**Calculated maximum atomic spin moment and gap between filled and empty levels of point defects in crystals that contain tellurium**

Calculations with PBEsol in VASP yield the maximum atomic spin moment and gap between filled and empty levels of 8 point defects in crystals that contain tellurium, which the table collects.

| crystal | crystal structure | defect | max. spin moment of an atom (μB) | gap between filled and empty levels (eV) |
|---|---|---|---|---|
| SnSb2Te4 | – | Fe-doped, sheet, cell of 28 atoms | 3.022 | 0.00 |
| In2CuAgTe4 | I-4 | Ti-doped, cell of 32 atoms | 0.729 | 0.00 |
| K4SnTe4 | P-43m | 6.25% As | 0.325 | 0.00 |
| K3SbTe4 | I-43m | P-doped, cell of 32 atoms | 0.279 | 0.00 |
| Al2TeSe | – | 11.1% As, sheet | 0.205 | 0.17 |
| MoTeS | – | 14.3% P, sheet | 0.153 | 0.10 |
| Bi2Te3 | – | 7.14% Si, sheet | 0.137 | 0.07 |
| BiSbTe3 | – | 14.3% Si, sheet | 0.127 | 0.03 |

A mean gap between filled and empty levels of 0.01 eV is found for the 3 crystals that contain antimony, compared with 0.07 eV for the rest. A larger gap between filled and empty levels is, for the most part, accompanied by a smaller maximum atomic spin moment. Al2TeSe with 11.1% As and BiSbTe3 with 14.3% Si go against this tendency: Al2TeSe with 11.1% As has the larger gap between filled and empty levels of the two (0.17 eV against 0.03 eV), yet its maximum atomic spin moment, 0.205 μB, is larger than that of BiSbTe3 with 14.3% Si, 0.127 μB.